The table lists the bulk modulus, Debye temperature and Young's modulus of 9 crystals that contain tin, all calculated with MACE-MPA-0 in MACE 0.3.16.

```
crystal,bulk modulus (GPa),elastic Debye temperature (K),Young's modulus (GPa)
V2SiSnO8 (Imm2),225,684.4,264.27
Si6GeSnC6 (R3m),158,637.9,209.30
Cu3Sn (Pmmn),108,274.7,96.01
Sn5C3 (P-43m),103,271.1,85.24
Si5Ge2Sn2C (Cm),68,327.7,81.07
SnPb2SeS2 (P3m1),44,186.6,51.01
SnPb2TeS2 (C2/c),40,178.8,48.87
La8SnPb5 (I-4),34,170.4,54.40
SnSiO4 (Cc),23,277.3,38.16
```

Crystals with a higher bulk modulus mostly have a higher Debye temperature as well. An exception is SnPb2SeS2 against SnSiO4: SnPb2SeS2 has the higher bulk modulus of the two (44 GPa against 23 GPa), yet its Debye temperature of 186.6 K is lower than that of SnSiO4 (277.3 K). Averaged over the 4 crystals that contain silicon, the Debye temperature comes to 481.8 K. For the others the mean is 216.3 K. Of all entries, V2SiSnO8 shows the highest Debye temperature and La8SnPb5 the lowest, with 684.4 K and 170.4 K respectively. These results do not show whether each crystal can be made. Some are known only on paper.